Table of gap between filled and empty levels and maximum atomic spin moment for nitrogen-doped crystals

Calculated data: gap between filled and empty levels and maximum atomic spin moment of 9 nitrogen-doped crystals. Method: PBEsol. Program: VASP.

```json
[
  {"crystal": "ZnHgO2", "crystal structure": "P3m1", "defect": "N-doped, cell of 36 atoms", "gap between filled and empty levels (eV)": 0.000, "max. spin moment of an atom (μB)": 0.14},
  {"crystal": "Mg3Zn2HgO6", "crystal structure": "C2", "defect": "N-doped, cell of 36 atoms", "gap between filled and empty levels (eV)": 0.227, "max. spin moment of an atom (μB)": 0.40},
  {"crystal": "WO3", "crystal structure": "ReO3 type", "defect": "N-doped, cell of 32 atoms", "gap between filled and empty levels (eV)": 0.000, "max. spin moment of an atom (μB)": 0.42},
  {"crystal": "Al2O3", "crystal structure": "R3m", "defect": "N-doped, cell of 35 atoms", "gap between filled and empty levels (eV)": 0.414, "max. spin moment of an atom (μB)": 0.46},
  {"crystal": "Na3InP2O8", "crystal structure": "C2/m", "defect": "N-doped, cell of 42 atoms", "gap between filled and empty levels (eV)": 0.681, "max. spin moment of an atom (μB)": 0.48},
  {"crystal": "BaSrTi2O6", "crystal structure": "Pmm2", "defect": "N-doped, cell of 30 atoms", "gap between filled and empty levels (eV)": 0.132, "max. spin moment of an atom (μB)": 0.49},
  {"crystal": "Al3GaO6", "crystal structure": "R3", "defect": "N-doped, cell of 40 atoms", "gap between filled and empty levels (eV)": 0.785, "max. spin moment of an atom (μB)": 0.50},
  {"crystal": "SiO2", "crystal structure": "P3_221", "defect": "N-doped, cell of 27 atoms", "gap between filled and empty levels (eV)": 0.745, "max. spin moment of an atom (μB)": 0.54},
  {"crystal": "SbAsO4", "crystal structure": "–", "defect": "N-doped, sheet, cell of 24 atoms", "gap between filled and empty levels (eV)": 0.808, "max. spin moment of an atom (μB)": 0.55}
]
```

There is a tendency here. Crystals with a larger maximum atomic spin moment usually have a larger gap between filled and empty levels. An example that breaks the trend is N-doped BaSrTi2O6, whose maximum atomic spin moment of 0.49 μB is larger than the 0.46 μB of N-doped Al2O3, but whose gap between filled and empty levels of 0.132 eV is smaller than the 0.414 eV of N-doped Al2O3.